### Point defects in crystals that contain zirconium: maximum gap near the Fermi level and maximum atomic spin moment

Here we have 6 point defects in crystals that contain zirconium, and the table gives their maximum gap near the Fermi level and maximum atomic spin moment as we calculate them with HSE06 in VASP 6.6.1. We take the crystal structures as relaxed beforehand with PBEsol, and compute everything here on top of them.

| crystal | crystal structure | defect | max. gap near the Fermi level (eV) | max. spin moment of an atom (μB) |
|---|---|---|---|---|
| Zr3Se2S4 | – | Zr vacancy (site 2 of 2), sheet, cell of 26 atoms | 0.855 | 0.498 |
| Zr3Si3N8 | R3 | N vacancy (next to 3 Si), cell of 27 atoms | 1.617 | 0.080 |
| ZrS2 | – | S vacancy, sheet, cell of 35 atoms | 1.791 | 0.000 |
| ZrHfGe2O8 | I-4 | Bi-doped, cell of 24 atoms | 2.570 | 0.158 |
| ZrHfSi2O8 | I-4m2 | Si vacancy (site 2 of 2), cell of 35 atoms | 3.210 | 0.751 |
| ZrO2 | Ccce | Y-doped, +2% biaxial strain in the (110) plane, cell of 24 atoms | 5.462 | 0.080 |

We find no clear link between maximum gap near the Fermi level and maximum atomic spin moment across this table. Of all these crystals, the Zr vacancy in Zr3Se2S4 shows the smallest maximum gap near the Fermi level at 0.855 eV, while Y-doped ZrO2 reaches 5.462 eV, the largest maximum gap near the Fermi level here.